For 7 crystals of space group P-3m1 that contain bismuth, the table gives the elastic constant C33, band gap and Young's modulus. These are calculated values, obtained with PBEsol in VASP.

```
crystal     C33 (GPa)  band gap (eV)  Young's modulus (GPa)
Bi2O3          142.27          1.039                  97.77
NaLi2LaBi2      63.04          0.209                  70.34
CsMo2BiO8       24.51          3.476                  26.30
CaMg2Bi2        62.26          0.509                  59.56
SrCd2Bi2        55.56          0.000                  32.85
SrMg2Bi2        60.67          0.512                  58.14
NiPdBi2        148.29          0.000                  93.40
```

The elastic constant C33 is highest for NiPdBi2, with 148.29 GPa, and lowest for CsMo2BiO8, with 24.51 GPa. The elastic constant C33 and the Young's modulus tend to move in the same direction here, so crystals with a higher elastic constant C33 generally have a higher Young's modulus. Compare NiPdBi2 and Bi2O3. The elastic constant C33 is higher for NiPdBi2 (148.29 GPa against 142.27 GPa), but the Young's modulus of NiPdBi2 is lower (93.40 GPa against 97.77 GPa), contrary to the trend.